# Formation energy and density in a set of crystals of space group Pmm2 that contain tellurium

This table covers 10 crystals of space group Pmm2 that contain tellurium. For each crystal it gives the formation energy and density. The values come from calculations with rev-vdW-DF2, run in VASP.

| crystal | formation energy (eV/atom) | density (g/cm³) |
|---|---|---|
| W2Te3Se | −0.1623 | 9.4 |
| MnFeTeSe | −0.1754 | 6.7 |
| NiCuTeSe | −0.1103 | 7.0 |
| Cd4TeSeS2 | −0.3617 | 6.0 |
| MnCuTeSe | −0.1521 | 6.1 |
| TiSiTe2 | −0.1952 | 5.5 |
| Cr2TeBr2O | −0.7005 | 4.7 |
| ReMo3Te8 | −0.1477 | 8.2 |
| Ga2TeI2O | −0.6472 | 5.8 |
| NbReW2Te8 | −0.1493 | 9.0 |

- Where the formation energy is higher, the density is usually higher too.
- NiCuTeSe and W2Te3Se go against this tendency. The formation energy of NiCuTeSe is higher, at −0.1103 eV/atom against −0.1623 eV/atom. Yet its density is lower, at 7.0 g/cm³ against 9.4 g/cm³.
- NiCuTeSe has the highest formation energy in the table, at −0.1103 eV/atom. Cr2TeBr2O has the lowest, at −0.7005 eV/atom.